For 6 crystals of space group I-43m that contain phosphorus, the lattice parameter a, formation energy and net spin moment per atom were calculated with PBE+U in VASP 6.6.1, and the results are collected in the table.

| crystal | a (Å) | formation energy (eV/atom) | net moment per atom (μB) |
|---|---|---|---|
| Mn3P4O6F6 | 8.33 | −2.357 | 0.26 |
| Gd6Co6AsP16 | 10.01 | −0.794 | 1.46 |
| Eu6Co6P17 | 10.27 | −0.656 | 1.42 |
| Eu6Pd6P17 | 10.52 | −0.739 | 1.41 |
| Eu6Ir6P17 | 10.55 | −0.714 | 1.42 |
| Gd3Al2Sb3P6 | 11.40 | −0.029 | 1.62 |

The formation energy generally follows the lattice parameter a. A larger lattice parameter a usually comes with a higher formation energy, though not in every case. Eu6Pd6P17 and Eu6Co6P17 go against this tendency. The lattice parameter a of Eu6Pd6P17 is larger (10.52 Å against 10.27 Å), while its formation energy is lower: −0.739 eV/atom against −0.656 eV/atom. Of the crystals in the table, Gd3Al2Sb3P6 has the largest lattice parameter a at 11.40 Å, and Mn3P4O6F6 has the smallest, at 8.33 Å.